**The effective hole mass and band gap of crystals that contain bismuth**

This table collects 10 crystals that contain bismuth together with their effective hole mass and band gap. The values come from calculations with PBEsol, run in CP2K 2026.2. Keep in mind that the structures were first relaxed with r2SCAN, and only then were the values calculated with another method.

```
crystal     structure  hole mass (mₑ)  band gap (eV)
Sc2AlBiO6          R3            5.48            2.7
LaAl2BiO6         R32            1.74            2.5
LaGa2BiO6       I-42m            1.52            2.3
SrTa2Bi2O9     I4/mmm            1.49            2.2
CaBiAsO6         P312            3.64            1.8
Rb2AgBiCl6      Fm-3m            0.40            1.6
TaPb2BiO6        Amm2            0.59            1.6
TiPbBi2O6        Pmm2            1.06            1.4
BiTeF          P6_3mc            0.50            1.1
HfPbBi2O6        Pmm2            1.06            0.8
```

There is a tendency here: a larger effective hole mass usually goes along with a larger band gap. The trend is not followed by HfPbBi2O6 and Rb2AgBiCl6. The effective hole mass of HfPbBi2O6 is larger (1.06 mₑ, against 0.40 mₑ for Rb2AgBiCl6), while the band gap of HfPbBi2O6, at 0.8 eV, is smaller than the 1.6 eV of Rb2AgBiCl6. Of all the crystals in the table, Sc2AlBiO6 has the largest effective hole mass, 5.48 mₑ, and Rb2AgBiCl6 has the smallest, 0.40 mₑ. Keep in mind that band gaps calculated with PBEsol are usually smaller than measured ones.